This table holds outward shift of the neighbours, defect formation energy and maximum shift of a host atom for 9 silicon vacancies in crystals that contain silicon, each obtained from PET-OMAD-S calculations run in UPET 0.3.1.

| crystal | crystal structure | defect | mean outward shift of neighbours (Å) | defect formation energy (eV) | max. shift of a host atom (Å) |
|---|---|---|---|---|---|
| WMoSi3Ge | P2_1/m | Si vacancy (next to 2 Ge, 2 Mo, 3 Si and 3 W), cell of 23 atoms | 0.0 | 2.142 | 0.15 |
| CaAl2Si2 | P-3m1 | Si vacancy, +1% biaxial strain in the (0001) plane, cell of 29 atoms | -0.1 | 1.668 | 0.33 |
| Si13Ge | Cm | Si vacancy (site 13 of 13), cell of 27 atoms | -0.3 | 3.139 | 0.72 |
| Hf5Si2C3 | R-3m | Si vacancy, cell of 29 atoms | 0.0 | 2.262 | 0.06 |
| Si2GeSn | Pmm2 | Si vacancy (next to 4 Sn), cell of 23 atoms | -0.4 | 1.138 | 0.51 |
| Ta2Si | antifluorite | Si vacancy, cell of 23 atoms | -0.2 | 2.405 | 0.45 |
| TaSi5C6 | P3m1 | Si vacancy (site 2 of 5), cell of 47 atoms | 0.2 | 6.095 | 0.21 |
| W3MoSi8 | Immm | Si vacancy (site 2 of 3), cell of 35 atoms | 0.0 | 2.160 | 0.14 |
| Si | C2/m | Si vacancy (site 4 of 4), cell of 31 atoms | -0.5 | 2.530 | 1.88 |

As a rule, the entries with larger outward shifts of the neighbours show smaller maximum shifts of a host atom. Counterexample: the Si vacancy in TaSi5C6, outward shift of the neighbours 0.2 Å, maximum shift of a host atom 0.21 Å, against the Si vacancy in Hf5Si2C3, outward shift of the neighbours 0.0 Å, maximum shift of a host atom 0.06 Å. The outward shift of the neighbours is larger for the Si vacancy in TaSi5C6, the maximum shift of a host atom larger. Of all entries, the Si vacancy in Si reaches the largest maximum shift of a host atom (1.88 Å), while the Si vacancy in Hf5Si2C3 has the smallest (0.06 Å). These are neutral defects, and their energies use the pure elements as the source and sink of atoms.